A table of mean nearest-neighbour distance and surface energy for films that contain nickel

The table below lists the mean nearest-neighbour distance and surface energy of 9 films that contain nickel. All values were calculated with PET-OMat-S in UPET.

| crystal | crystal structure | film | mean nearest-neighbour distance (Å) | surface energy (J/m²) |
|---|---|---|---|---|
| NiPtSiGe(100) | P2_1 | 4.9 Å | 2.3756 | 0.633 |
| CeFeNiSi(001) | Cmcm | 6.0 Å | 2.4023 | 1.679 |
| YNiSi3(100) | Cmmm | 7.8 Å | 2.4173 | 1.459 |
| CoNiRu(010) | Imm2 | 7.1 Å | 2.4649 | 2.613 |
| FeNi3(100) | I4/mmm | 5.3 Å | 2.4655 | 2.473 |
| NiCu(001) | P4/nmm | 7.0 Å | 2.4821 | 1.663 |
| Al5Ni2PtRu2(110) | P4/mmm | 8.5 Å | 2.5123 | 1.621 |
| CoNiPt2(110) | Pmmm | 4.3 Å | 2.5554 | 1.677 |
| YNi(001) | Pnma | 8.2 Å | 2.5922 | 1.172 |

The surface energy ranges from 0.633 J/m² for NiPtSiGe(100) to 2.613 J/m² for CoNiRu(010). In this table, surface energy and mean nearest-neighbour distance show no clear relation to each other. It is useful to divide the table into two groups. For the 3 crystals that contain silicon, the mean surface energy is 1.257 J/m². For the other crystals it is 1.870 J/m².